Calculated elastic constant C13 and c-axis product of resistivity and mean free path of crystals of space group P3m1

Calculations with PBEsol in VASP gave the elastic constant C13 and c-axis product of resistivity and mean free path listed here for 10 crystals of space group P3m1.

```
crystal   C13 (GPa)  c-axis product of resistivity and mean free path (×10⁻¹⁶ Ω m²)
TaWN         289.78                                                           5.491
WMoC         235.11                                                           6.190
Ta3NbN2      219.96                                                           9.418
HfMoN        153.07                                                          14.384
FeNiPt       141.60                                                          11.270
TaNbC        138.31                                                          24.324
NbAlC2       130.94                                                          34.007
ZrNbN        122.51                                                          22.938
Al3CuAg       61.39                                                          13.705
In2Cu2Au      54.10                                                          15.216
```

At 289.78 GPa, the elastic constant C13 of TaWN is the highest in the table. The lowest is that of In2Cu2Au, at 54.10 GPa. A larger c-axis product of resistivity and mean free path is, as a rule, accompanied by a lower elastic constant C13. Compare TaNbC and Al3CuAg: the c-axis product of resistivity and mean free path is 24.324 ×10⁻¹⁶ Ω m² for TaNbC and 13.705 ×10⁻¹⁶ Ω m² for Al3CuAg, while the elastic constant C13 is 138.31 GPa and 61.39 GPa. So the crystal with the larger c-axis product of resistivity and mean free path here has the higher elastic constant C13. Another case runs against the trend: NbAlC2 has a larger c-axis product of resistivity and mean free path than In2Cu2Au (34.007 ×10⁻¹⁶ Ω m² and 15.216 ×10⁻¹⁶ Ω m²), but the elastic constant C13 of NbAlC2 is higher, with 130.94 GPa against 54.10 GPa. Of the crystals, 3 contain tantalum. Their mean elastic constant C13 is 216.02 GPa, compared with 128.39 GPa for the remainder.